**Computed distance to the site's neighbours and maximum atomic spin moment of point defects in crystals that contain chromium**

Tabulated are calculated distance to the site's neighbours and maximum atomic spin moment (PBEsol, Quantum ESPRESSO) for 10 point defects in crystals that contain chromium.

| crystal | crystal structure | defect | mean distance to neighbours (Å) | max. spin moment of an atom (μB) |
|---|---|---|---|---|
| CrBO3 | R-3c | P-doped, cell of 40 atoms | 1.8275 | 2.387 |
| CrO2 | P4_2/mnm | V-doped, cell of 24 atoms | 1.8758 | 1.790 |
| Li2CrF6 | P4_2/mnm | Sb-doped, cell of 36 atoms | 1.9080 | 1.867 |
| Cr2CdS4 | spinel | 25% Co | 2.2800 | 2.626 |
| Cr2HgS4 | spinel | Cu-doped, cell of 28 atoms | 2.2928 | 2.596 |
| NaCrS2 | R-3m | Co-doped, cell of 28 atoms | 2.2935 | 2.668 |
| Ti3CrN4 | Pm-3m | 6.25% Cl | 2.3346 | 2.152 |
| Mn2CrO4 | C2/c | Cl-doped, cell of 28 atoms | 2.4008 | 3.645 |
| KCr2TlF6 | Fm-3m | Pb-doped, cell of 40 atoms | 2.7942 | 3.231 |
| TaNbCr4 | F-43m | Mn-doped, cell of 24 atoms | 2.8359 | 2.995 |

A larger maximum atomic spin moment tends to go with a larger distance to the site's neighbours. The trend does not hold for Cr2CdS4 with 25% Co and Ti3CrN4 with 6.25% Cl: with a larger maximum atomic spin moment (2.626 μB against 2.152 μB), Cr2CdS4 with 25% Co has a smaller distance to the site's neighbours (2.2800 Å against 2.3346 Å). A further exception is P-doped CrBO3: its maximum atomic spin moment is larger than that of Sb-doped Li2CrF6 (2.387 μB vs. 1.867 μB), yet its distance to the site's neighbours is smaller (1.8275 Å vs. 1.9080 Å).